### Volume per atom and effective electron mass of crystals of three elements

Here are the volume per atom and effective electron mass I got for 8 crystals of three elements. All values were calculated in CP2K 2026.2 with LDA.

```
crystal            volume per atom (Å³)  electron mass (mₑ)
HgPbTe2 (P6_3mc)                   38.5                 0.1
Mg3HgS4 (P-4m2)                    23.0                 0.2
Hg3Pb2Se5 (I-4m2)                  31.3                 0.2
B2SbP (P-4m2)                      14.2                 0.3
ZrSnO3 (P4mm)                      13.9                 0.3
MoSeS (R3m)                        18.1                 0.6
Ca4OF6 (P4_2/nmc)                  13.9                 0.6
ScAlN2 (Pca2_1)                    11.3                 0.8
```

The volume per atom and the effective electron mass tended to move in opposite directions: where the volume per atom was larger, the effective electron mass was mostly smaller. MoSeS and ZrSnO3 did not fit this. The volume per atom of MoSeS was larger (18.1 Å³ against 13.9 Å³), but its effective electron mass was larger, 0.6 mₑ against 0.3 mₑ.

The 3 crystals that contain mercury had a mean effective electron mass of 0.2 mₑ, against 0.5 mₑ for the rest. ScAlN2 had the largest effective electron mass in the table (0.8 mₑ), and HgPbTe2 had the smallest effective electron mass (0.1 mₑ).